# Results for crystals of three elements: band gap, effective hole mass and effective electron mass

I computed the band gap, effective hole mass and effective electron mass for 7 crystals of three elements with RPBE, using GPAW 26.7.0, and collect the results in the following table. The structures used here had already been relaxed with r2SCAN. Unlike the other columns, the mean atomic mass comes from the formula and not from any calculation. Band gaps calculated with RPBE are usually smaller than measured ones.

| crystal | structure | band gap (eV) | hole mass (mₑ) | electron mass (mₑ) | mean atomic mass (u) |
|---|---|---|---|---|---|
| MgPbSe2 | P6_3mc | 1.4 | 0.6 | 0.8 | 97.4 |
| In2Pb2O5 | Ima2 | 1.4 | 1.3 | 0.4 | 80.4 |
| AlIn5P6 | Cm | 1.1 | 0.2 | 0.1 | 65.6 |
| Al3Sb2As | Cm | 0.9 | 0.2 | 0.1 | 66.6 |
| LuVS4 | I4_1/amd | 0.6 | 1.2 | 0.6 | 59.0 |
| B2PN | P3m1 | 0.5 | 0.3 | 0.4 | 16.7 |
| MgHgSe2 | P6_3mc | 0.4 | 0.2 | 0.1 | 95.7 |

Crystals with a larger effective electron mass mostly have a larger effective hole mass as well. One counterexample is MgPbSe2 compared with In2Pb2O5. Its effective electron mass is larger (0.8 mₑ versus 0.4 mₑ), while its effective hole mass is smaller (0.6 mₑ versus 1.3 mₑ).